## Chromium vacancies: outward shift of the neighbours and defect formation energy

For 6 chromium vacancies, the outward shift of the neighbours and defect formation energy below were calculated with SevenNet-l3i5 using SevenNet.

<table>
<tr><th>crystal</th><th>crystal structure</th><th>defect</th><th>mean outward shift of neighbours (Å)</th><th>defect formation energy (eV)</th></tr>
<tr><td>ZrCr2</td><td>cubic Laves</td><td>Cr vacancy, cell of 23 atoms</td><td>0.01</td><td>2.0</td></tr>
<tr><td>Cr3MoB4</td><td>Amm2</td><td>Cr vacancy (site 1 of 2), cell of 23 atoms</td><td>0.02</td><td>2.1</td></tr>
<tr><td>TiCrC2</td><td>R-3m</td><td>Cr vacancy, cell of 27 atoms</td><td>0.07</td><td>4.1</td></tr>
<tr><td>Cr2CuS4</td><td>spinel</td><td>Cr vacancy, cell of 27 atoms</td><td>0.08</td><td>3.8</td></tr>
<tr><td>Cr2FeS4</td><td>spinel</td><td>Cr vacancy, cell of 27 atoms</td><td>0.12</td><td>2.2</td></tr>
<tr><td>ZrHfCrN3</td><td>P3m1</td><td>Cr vacancy, cell of 23 atoms</td><td>0.12</td><td>0.3</td></tr>
</table>

Of these crystals, the Cr vacancy in TiCrC2 has the highest defect formation energy, at 4.1 eV, and the Cr vacancy in ZrHfCrN3 the lowest defect formation energy, at 0.3 eV. The outward shift of the neighbours shows no clear dependence on the defect formation energy in these data.

Only neutral defects are considered, and atoms are exchanged with the pure elements in computing their energies.